Computed values of substitution energy and distance to the site's neighbours for point defects in crystals that contain bismuth

For 12 point defects in crystals that contain bismuth, the substitution energy and distance to the site's neighbours were calculated with PET-OMat-S, using UPET. The results are given in the table below.

| crystal | crystal structure | defect | substitution energy (eV) | mean distance to neighbours (Å) |
|---|---|---|---|---|
| Ti4Bi2O11 | C2/m | Si-doped, cell of 34 atoms | −0.7 | 2.2280 |
| Ca2NbBiO6 | Amm2 | Sr-doped, cell of 40 atoms | 0.0 | 2.5186 |
| GaIn2BiP2 | P3m1 | Ge-doped, cell of 24 atoms | −0.1 | 2.5199 |
| GeBi2Te4 | – | S-doped, sheet, cell of 28 atoms | −0.1 | 2.7668 |
| InAu2Bi | P-6m2 | Al-doped, cell of 32 atoms | 0.1 | 2.7669 |
| Al5BiSb4 | I-4m2 | Te-doped, cell of 50 atoms | −0.6 | 2.7855 |
| GaIn3BiAs3 | Amm2 | Se-doped, cell of 32 atoms | −0.4 | 2.8161 |
| BiSbTe3 | – | Se-doped, sheet, cell of 20 atoms | −0.2 | 2.8777 |
| Li2MgBi | P4/mmm | Sb-doped, cell of 32 atoms | −0.3 | 3.0644 |
| Sr2Ca2BiSbO | I4mm | As-doped, cell of 35 atoms | −0.6 | 3.3123 |
| Bi4SeS | P-3m1 | I-doped, cell of 36 atoms | −0.3 | 3.3285 |
| CsBi2 | cubic Laves | Sn-doped, cell of 24 atoms | 0.1 | 3.4501 |

Although the distance to the site's neighbours of S-doped GeBi2Te4 (2.7668 Å) is close to that of Te-doped Al5BiSb4 (2.7855 Å), their substitution energy differs clearly: −0.1 eV against −0.6 eV. In this set of crystals, the substitution energy does not follow the distance to the site's neighbours in any recognizable way. For the 3 crystals that contain antimony, the substitution energy averages −0.5 eV. The other crystals average −0.2 eV. The energies listed are those of neutral defects, with the pure elements as the reservoir for exchanged atoms.